## Computed values: density and maximum zone-centre phonon frequency without LO shift of crystals of three elements

UPET 0.3.1 was used with PET-OMAD-S to calculate the density and maximum zone-centre phonon frequency without LO shift of 11 crystals of three elements. The table gives the results. Mean atomic mass depends only on the formula. It is not a result of the calculations.

\begin{tabular}{lrrr}
\hline
crystal & mean atomic mass (u) & density (g/cm³) & max. phonon at Γ, no LO shift (cm⁻¹) \\
\hline
Sc2H2C (I-4m2) & 21 & 2.042 & 1592.9 \\
BaHCl (P6\_3/mmc) & 58 & 4.268 & 906.6 \\
ZrWC (P3m1) & 96 & 11.307 & 608.7 \\
ZrNbN2 (I4\_1/amd) & 53 & 7.919 & 548.0 \\
Si5Ge4Sn3 (P3m1) & 66 & 4.506 & 438.1 \\
Nb3AsP2 (C2) & 69 & 7.137 & 379.2 \\
Ga4SiSn3 (I-42m) & 83 & 6.504 & 273.1 \\
LaRu2As2 (I4/mmm) & 98 & 8.905 & 269.4 \\
PbIF (P4/nmm) & 118 & 7.392 & 252.9 \\
BaClF (half-Heusler) & 64 & 4.011 & 198.0 \\
PbSb2Te4 (I-4m2) & 137 & 6.814 & 118.1 \\
\hline
\end{tabular}

Where the maximum zone-centre phonon frequency without LO shift is higher, the mean atomic mass is mostly lower. ZrWC is an exception. Its maximum zone-centre phonon frequency without LO shift is higher than that of BaClF, 608.7 cm⁻¹ against 198.0 cm⁻¹. Yet its mean atomic mass is higher, 96 u against 64 u. In maximum zone-centre phonon frequency without LO shift, Sc2H2C leads the table with 1592.9 cm⁻¹. PbSb2Te4 comes last with 118.1 cm⁻¹.